For 12 crystals of three elements, the minimum optical phonon frequency, mean nearest-neighbour distance, shear modulus and bulk modulus given below were calculated with PET-OMat-S using UPET 0.3.1.

\begin{tabular}{lrrrrr}
\hline
crystal & structure & min. optical phonon at Γ (cm⁻¹) & mean nearest-neighbour distance (Å) & shear modulus (GPa) & bulk modulus (GPa) \\
\hline
CrFeB4 & P-6m2 & 259.2 & 1.877 & 196.72 & 262.2 \\
Si4SnC5 & Cm & 156.1 & 1.914 & 152.87 & 184.4 \\
NiIrRu2 & Pmm2 & 117.5 & 2.609 & 128.89 & 284.7 \\
Co5RhMo2 & Amm2 & 118.9 & 2.513 & 118.69 & 232.0 \\
Fe3GeC & Pm-3m & 91.3 & 2.016 & 113.21 & 208.4 \\
Mn2Fe5Co3 & P4/mmm & 88.2 & 2.448 & 81.26 & 182.2 \\
MnFe2Co & P2/m & 165.1 & 2.440 & 79.73 & 149.9 \\
MnFeGe2 & P2\_1 & 118.0 & 2.392 & 75.27 & 120.0 \\
Ga3Co2Ir & P4/mmm & 80.2 & 2.528 & 69.36 & 181.9 \\
Hf3WO8 & C222 & 106.8 & 2.062 & 40.76 & 184.1 \\
Si2Ge7Sn & R3m & 37.2 & 2.478 & 39.91 & 57.1 \\
MgHfSe3 & R-3 & 57.9 & 2.663 & 25.21 & 59.7 \\
\hline
\end{tabular}

NiIrRu2 shows the highest bulk modulus in the table (284.7 GPa), while Si2Ge7Sn shows the lowest bulk modulus (57.1 GPa). On the whole, the bulk modulus increases with the shear modulus, though the trend admits exceptions. MnFe2Co has a higher shear modulus than Hf3WO8 (79.73 GPa against 40.76 GPa), yet its bulk modulus is lower, at 149.9 GPa against 184.1 GPa. Another counterexample is Si4SnC5, whose shear modulus is higher than that of Co5RhMo2 (152.87 GPa against 118.69 GPa), while its bulk modulus, at 184.4 GPa, is lower than the 232.0 GPa of Co5RhMo2. The 3 crystals that contain germanium have a mean bulk modulus of 128.5 GPa. For the others, the mean is 191.2 GPa.